# Calculated minimum direct gap, electron affinity and mean nearest-neighbour distance of films with (11-20) faces

The table lists the minimum direct gap, electron affinity and mean nearest-neighbour distance of 12 films with (11-20) faces, which we calculate with PBE in VASP.

| crystal | crystal structure | film | minimum direct gap (eV) | electron affinity (eV) | mean nearest-neighbour distance (Å) |
|---|---|---|---|---|---|
| Al2GaP3(11-20) | P3m1 | 7.8 Å | 1.57 | 4.258 | 2.349 |
| CdS(11-20) | wurtzite | 10.5 Å | 1.73 | 4.326 | 2.522 |
| SrSb2O6(11-20) | P-31m | 8.1 Å | 1.85 | 5.198 | 2.021 |
| Mg2PCl(11-20) | P3m1 | 9.9 Å | 1.50 | 3.547 | 2.491 |
| Mg2AsI(11-20) | R3m | 8.9 Å | 1.42 | 3.755 | 2.609 |
| AlGaInSb3(11-20) | P3m1 | 9.0 Å | 0.92 | 3.920 | 2.713 |
| GaAlP2(11-20) | R3m | 3.9 Å | 2.18 | 3.746 | 2.302 |
| Al3Ga2AsP4(11-20) | R3m | 7.9 Å | 1.49 | 4.217 | 2.362 |
| Pb2SeS(11-20) | R-3m | 4.3 Å | 1.86 | 3.145 | 2.763 |
| Al2SbAs(11-20) | R3m | 12.7 Å | 1.18 | 4.197 | 2.527 |
| InAuSb2(11-20) | R3m | 6.8 Å | 0.40 | 4.033 | 2.717 |
| Y2ScAlN4(11-20) | R-3m | 6.6 Å | 1.30 | 1.987 | 2.042 |

In this table, electron affinity and mean nearest-neighbour distance show no clear relation. Of all entries, SrSb2O6(11-20) shows the largest electron affinity (5.198 eV) and Y2ScAlN4(11-20) the smallest electron affinity (1.987 eV).